**Change in volume per atom and substitution energy of cadmium-doped crystals**

The change in volume per atom and substitution energy listed here for 21 cadmium-doped crystals are calculated values. We obtained them with MACE-MPA-0 in MACE.

```
crystal     crystal structure                                                                defect  change in volume (%)  substitution energy (eV)
KFeTe2                   C2/c     Cd-doped, +3% biaxial strain in the (010) plane, cell of 32 atoms                  0.74                    -0.647
NaCuSe                 P4/nmm                                            Cd-doped, cell of 24 atoms                  3.37                     0.377
HgSe                   P3_221                                            Cd-doped, cell of 24 atoms                  0.32                    -0.760
Ni                        fcc                                            Cd-doped, cell of 27 atoms                  2.71                     0.957
ZnCu2GeTe4              I-42m                                            Cd-doped, cell of 32 atoms                  2.65                    -0.308
ScGa2InO6                  R3                                            Cd-doped, cell of 40 atoms                  0.47                     2.046
LaCu7O12                 Im-3                                            Cd-doped, cell of 40 atoms                  3.32                     0.049
Pt                        fcc                                            Cd-doped, cell of 27 atoms                  0.38                    -0.780
Zr3Nb2Ga3            P6_3/mcm                                            Cd-doped, cell of 32 atoms                  1.21                     1.869
GaBi              zinc blende                                            Cd-doped, cell of 32 atoms                  0.85                     0.225
ZrO2                 P4_2/nmc                                            Cd-doped, cell of 48 atoms                  2.20                     8.904
Ge                   P6_3/mmc                                            Cd-doped, cell of 72 atoms                  0.45                     0.810
GaInCu2O4               P-3m1                                            Cd-doped, cell of 32 atoms                  0.63                     1.568
Sc6In2O                 Fm-3m                                            Cd-doped, cell of 36 atoms                 -0.30                     0.532
In                        bcc                                            Cd-doped, cell of 32 atoms                 -0.35                     0.094
GaInAsP                  P3m1                                            Cd-doped, cell of 32 atoms                 -0.12                     0.340
TaInSi2O8               I-4m2                                            Cd-doped, cell of 48 atoms                  0.88                     2.078
LuF3                    P-3m1  Cd-doped, +1.2% biaxial strain in the (0001) plane, cell of 36 atoms                  0.09                     8.949
Al2Ga3InN6               P3m1                                            Cd-doped, cell of 36 atoms                  1.88                     4.157
Ru3Re                P6_3/mmc                                            Cd-doped, cell of 24 atoms                  0.92                     2.037
Ba2MgInGe2               Pmm2                                            Cd-doped, cell of 24 atoms                  0.07                    -0.046
```

The substitution energy and the change in volume per atom do not follow each other in any clear way here. The substitution energy is almost the same for Cd-doped ZrO2 (8.904 eV) and Cd-doped LuF3 (8.949 eV), yet the change in volume per atom differs clearly, 2.20 % against 0.09 %.

Each defect is neutral. Its energy is for atoms taken from or returned to the pure elements.